## A table of electron affinity and minimum direct gap for films that contain strontium

We calculated the electron affinity and minimum direct gap of 14 films that contain strontium using r2SCAN as implemented in the unnamed plane-wave code. The table below collects the values.

\begin{tabular}{lrrrr}
\hline
crystal & crystal structure & film & electron affinity (eV) & minimum direct gap (eV) \\
\hline
BaSrO2(11-20) & R-3m & 7.6 Å & 0.848 & 2.2 \\
RbSrCO3F(11-20) & P-6m2 & 13.2 Å & 1.262 & 4.3 \\
KSrCO3F(11-20) & P-6m2 & 13.1 Å & 1.463 & 4.3 \\
Sr2MgSb2(010) & Cmc2\_1 & 8.8 Å & 2.045 & 1.2 \\
BaSrZn2S2O2(010) & Amm2 & 5.8 Å & 2.491 & 2.4 \\
SrZrO2(11-20) & R3m & 5.4 Å & 2.516 & 0.2 \\
Sr2SO3(100) & – & 10 Å, S at the surface & 3.275 & 2.2 \\
Sr2ZrSnO6(100) & P4/mbm & 11.6 Å & 3.284 & 3.0 \\
SrMoO4(001) & I4\_1/a & 12.2 Å & 3.320 & 4.1 \\
Sr2TiSnO6(100) & I4/m & 8.5 Å & 3.461 & 3.0 \\
SrTiO3(100) & I4/mcm & 11.1 Å & 3.589 & 2.9 \\
SrAlGaSe4(101) & P4/nbm & 12.0 Å & 3.677 & 2.3 \\
SrW2O6(010) & C2/m & 13.2 Å & 4.514 & 1.8 \\
Sr2GaSbO6(100) & I4/m & 11.0 Å & 4.659 & 1.6 \\
\hline
\end{tabular}

The largest electron affinity belonged to Sr2GaSbO6(100) (4.659 eV), the smallest to BaSrO2(11-20) (0.848 eV). There was no obvious pattern connecting the minimum direct gap to the electron affinity in this set.